## Ionisation energy, minimum direct gap and electron affinity of films with (100) faces from calculation

For 9 films with (100) faces, the following table gives the ionisation energy, minimum direct gap and electron affinity. These values come from calculations with LDA, carried out in SIESTA. It should be kept in mind that the geometries come from a prior relaxation with PBEsol.

| crystal | crystal structure | film | ionisation energy (eV) | minimum direct gap (eV) | electron affinity (eV) |
|---|---|---|---|---|---|
| CsHF2(100) | I4/mcm | 12.2 Å | 7.616 | 6.42 | 1.200 |
| CsNa3O2(100) | C2/m | 13.4 Å | 2.681 | 1.36 | 1.373 |
| Si2CN4(100) | Aea2 | 13.8 Å | 6.839 | 3.62 | 3.247 |
| SiGe3(100) | P-4m2 | 9.9 Å, H-capped | 4.473 | 1.00 | 3.471 |
| Mg3Zn2O5(100) | C2/m | 13.0 Å | 4.247 | 0.29 | 3.961 |
| GeSn2C(100) | Pmn2_1 | 7.8 Å | 4.557 | 0.52 | 4.275 |
| ScInO3(100) | C2/m | 17.2 Å | 6.328 | 2.11 | 4.315 |
| Li3SbO4(100) | I4/mmm | 6.2 Å | 6.009 | 1.41 | 4.634 |
| WO3(100) | P4/ncc | 7.9 Å | 8.625 | 1.79 | 6.864 |

If we order the crystals by minimum direct gap, we see that those with a larger minimum direct gap mostly also have a higher ionisation energy, though not in every case. A counterexample is provided by CsNa3O2(100), whose minimum direct gap of 1.36 eV is larger than the 0.52 eV of GeSn2C(100), while its ionisation energy (2.681 eV) is nevertheless lower than the 4.557 eV of GeSn2C(100).